The table lists the volume per atom and density of 11 crystals with the cubic Laves structure, calculated with PBE in the unnamed code. The mean atomic mass listed in the table follows from the formula of each crystal rather than from the computed results.

\begin{tabular}{lrrr}
\hline
crystal & volume per atom (Å³) & mean atomic mass (u) & density (g/cm³) \\
\hline
K2Ta & 31.3 & 86 & 4.58 \\
CsGa2 & 29.8 & 91 & 5.05 \\
LaTa2 & 23.2 & 167 & 11.93 \\
Sc2Ta & 21.0 & 90 & 7.14 \\
BaBe2 & 20.6 & 52 & 4.17 \\
Cd2Fe & 19.6 & 94 & 7.91 \\
Ag2Pt & 17.6 & 137 & 12.94 \\
Ga2Pt & 16.4 & 112 & 11.29 \\
HfN2 & 10.5 & 69 & 10.90 \\
B2As & 10.4 & 32 & 5.16 \\
CO2 & 8.8 & 15 & 2.78 \\
\hline
\end{tabular}

For most crystals in the table, a higher mean atomic mass is accompanied by a higher density. One deviation is found for CsGa2 and HfN2. The mean atomic mass is 91 u for CsGa2 and 69 u for HfN2, while the density is 5.05 g/cm³ and 10.90 g/cm³, so the density of CsGa2 is lower despite its higher mean atomic mass.

The lower density of CsGa2 compared with HfN2 is explained by its volume per atom, 29.8 Å³ against 10.5 Å³, which outweighs its heavier atoms. A further exception is found for K2Ta and B2As: the mean atomic mass of K2Ta is higher (86 u against 32 u), yet its density is lower (4.58 g/cm³ against 5.16 g/cm³). Density is set by mean atomic mass over volume per atom, and the larger volume per atom of K2Ta (31.3 Å³ against 10.4 Å³ for B2As) more than offsets its heavier atoms. As a result, K2Ta is the less dense of the two. At the upper end of the range of density lies Ag2Pt with 12.94 g/cm³. At the lower end lies CO2 with 2.78 g/cm³.